# Crystals that contain barium: formation energy, volume per atom and density

Below are 17 crystals that contain barium. For each, the table gives formation energy, volume per atom and density, calculated with r2SCAN in VASP.

```
crystal,structure,formation energy (eV/atom),volume per atom (Å³),density (g/cm³)
BaRuO3,P6_3/mmc,-2.05,13.2,7.189
Ba3ZrSn2O9,Cmmm,-2.90,14.4,6.806
BaCaRu2O6,I-42m,-2.03,12.3,6.430
Ba2AsCl,R-3m,-2.01,36.7,4.353
BaCd2P2,P-3m1,-0.74,25.8,5.462
Ba2GeTeSe2S,Pm,-1.53,32.7,4.826
Ba3ZrSn2O9,P4/mmm,-2.89,14.4,6.801
Ba2MgWSe6,Fm-3m,-1.23,26.7,5.940
Ba4ZrHfTi2O12,I4/mmm,-3.57,13.8,6.681
BaSr3Ca2Mo2O12,P-4m2,-2.93,14.3,5.020
Ba3ZnO,Pm-3m,-1.15,32.5,5.045
Ba2LaSbO6,C2/m,-2.93,16.1,6.498
Ba2TaSnO6,Fm-3m,-2.80,15.1,7.394
BaTiS3,P4mm,-1.91,22.6,4.132
Ba2CdGeO5,Pmm2,-2.06,16.9,5.902
Ba2In2O5,Ima2,-2.35,17.1,6.311
BaNa2NCl,P4/mmm,-0.87,24.5,3.157
```

Ba2AsCl has the largest volume per atom in the table, at 36.7 Å³. BaCaRu2O6 has the smallest volume per atom, at 12.3 Å³. Crystals with a larger volume per atom mostly have a higher formation energy as well. The trend is not strict. Not every crystal fits. Ba2LaSbO6 has a larger volume per atom than BaCaRu2O6 (16.1 Å³ against 12.3 Å³), but a lower formation energy (-2.93 eV/atom against -2.03 eV/atom). The 11 crystals that contain oxygen have a mean volume per atom of 16.4 Å³. The others average 28.2 Å³.